### Summary of maximum gap near the Fermi level and defect formation energy for oxygen vacancies in crystals that contain oxygen

The table lists the maximum gap near the Fermi level and defect formation energy of 8 oxygen vacancies in crystals that contain oxygen, calculated with r2SCAN in the unnamed plane-wave code.

```json
[
  {"crystal": "ZnO", "crystal structure": "wurtzite", "defect": "O vacancy, cell of 35 atoms", "max. gap near the Fermi level (eV)": 2.04, "defect formation energy (eV)": 0.891},
  {"crystal": "Zn3CdO4", "crystal structure": "P3m1", "defect": "O vacancy (site 3 of 4), cell of 31 atoms", "max. gap near the Fermi level (eV)": 1.23, "defect formation energy (eV)": 2.131},
  {"crystal": "GaInCu2O4", "crystal structure": "Pmma", "defect": "O vacancy (next to 1 Cu, 2 Ga and 1 In), cell of 31 atoms", "max. gap near the Fermi level (eV)": 1.21, "defect formation energy (eV)": 4.020},
  {"crystal": "MgZnO2", "crystal structure": "Cmmm", "defect": "O vacancy (site 1 of 2), cell of 31 atoms", "max. gap near the Fermi level (eV)": 2.39, "defect formation energy (eV)": 5.228},
  {"crystal": "ZrTi3O8", "crystal structure": "Pmm2", "defect": "O vacancy (site 5 of 6), cell of 47 atoms", "max. gap near the Fermi level (eV)": 2.46, "defect formation energy (eV)": 5.910},
  {"crystal": "Al3GaO6", "crystal structure": "R3", "defect": "O vacancy (site 1 of 2), cell of 39 atoms", "max. gap near the Fermi level (eV)": 4.38, "defect formation energy (eV)": 6.018},
  {"crystal": "Ca3SiO5", "crystal structure": "R3m", "defect": "O vacancy (site 5 of 9), cell of 26 atoms", "max. gap near the Fermi level (eV)": 2.98, "defect formation energy (eV)": 6.122},
  {"crystal": "NbAlO4", "crystal structure": "Pbcn", "defect": "O vacancy (next to 1 Al and 2 Nb), cell of 47 atoms", "max. gap near the Fermi level (eV)": 2.61, "defect formation energy (eV)": 6.483}
]
```

The largest maximum gap near the Fermi level in the table is found for the O vacancy in Al3GaO6 (4.38 eV), the smallest for the O vacancy in GaInCu2O4 (1.21 eV). Crystals with a larger maximum gap near the Fermi level tend to have a higher defect formation energy as well, though not without exceptions. An exception is seen for the O vacancy in ZnO and the O vacancy in GaInCu2O4: the O vacancy in ZnO has the larger maximum gap near the Fermi level of the two (2.04 eV against 1.21 eV), yet its defect formation energy is lower (0.891 eV against 4.020 eV).

Only neutral defects are considered. Atoms are taken to be exchanged with the pure elements.